Here are calculated values for 8 crystals that contain tin, covering density of states near the Fermi level, net spin moment per atom and degree of spin polarisation near the Fermi level, obtained with PBEsol using GPAW.

```
crystal             DOS within 0.2 eV of the Fermi level (states/eV per atom)  net moment per atom (μB)  degree of spin polarisation (%)
Co3Sn2 (R-3m)                                                           1.201                      0.26                             51.6
MnCo3Sn3Pb (R3)                                                         0.831                      0.33                             49.7
Co3Ag3Sn2 (Pm)                                                          0.984                      0.42                             57.0
Co3Ni3Sn2 (Pmm2)                                                        1.331                      0.43                             60.9
MnFeSn4 (I422)                                                          0.619                      0.56                             38.2
Fe3RuSn4 (R3)                                                           0.954                      0.57                             67.5
VRh2Sn (Heusler)                                                        1.490                      0.62                             53.4
Mn6InSnC2 (P4/mmm)                                                      0.762                      0.73                             39.1
```

Sorting by density of states near the Fermi level tells little about the net spin moment per atom here, as the two do not appear to be related. The net spin moment per atom spans from 0.26 μB for Co3Sn2 up to 0.73 μB for Mn6InSnC2.